The table below lists density of states near the Fermi level and defect formation energy for 10 tungsten vacancies. These are calculated values, obtained with PBEsol using VASP.

| crystal | crystal structure | defect | DOS within 0.4 eV of the Fermi level (states/eV per atom) | defect formation energy (eV) |
|---|---|---|---|---|
| NiW | P4/mmm | W vacancy, cell of 31 atoms | 0.87 | 1.96 |
| NbWMo | P3m1 | W vacancy, cell of 26 atoms | 0.67 | 4.18 |
| Nb2W3Mo2 | R3m | W vacancy (next to 4 Mo, 4 Nb and 6 W), cell of 27 atoms | 0.60 | 3.67 |
| TiNbW2Si4 | Pmm2 | W vacancy (next to 6 Si, 4 Ti and 2 W), cell of 31 atoms | 0.52 | 1.64 |
| W2MoN3 | R32 | W vacancy, cell of 23 atoms | 0.43 | -1.72 |
| WP | I4_1md | W vacancy, cell of 35 atoms | 0.43 | 0.37 |
| TiWCS | P-6m2 | W vacancy, cell of 31 atoms | 0.42 | 0.16 |
| WMo3N4 | P-6m2 | W vacancy, cell of 31 atoms | 0.37 | 0.91 |
| WSiC2 | P3m1 | W vacancy (site 2 of 2), cell of 31 atoms | 0.30 | 2.83 |
| TiTaWC3 | Imm2 | W vacancy, cell of 29 atoms | 0.28 | 3.45 |

The defect formation energy does not say much about the density of states near the Fermi level here. The two do not follow any clear pattern. The defect formation energy is highest for the W vacancy in NbWMo, with 4.18 eV, and lowest for the W vacancy in W2MoN3, with -1.72 eV. Among the crystals, 3 contain niobium. Their average defect formation energy is 3.16 eV, against 1.14 eV for the rest of the table. The defect energies are for neutral defects, with atoms exchanged with the pure elements.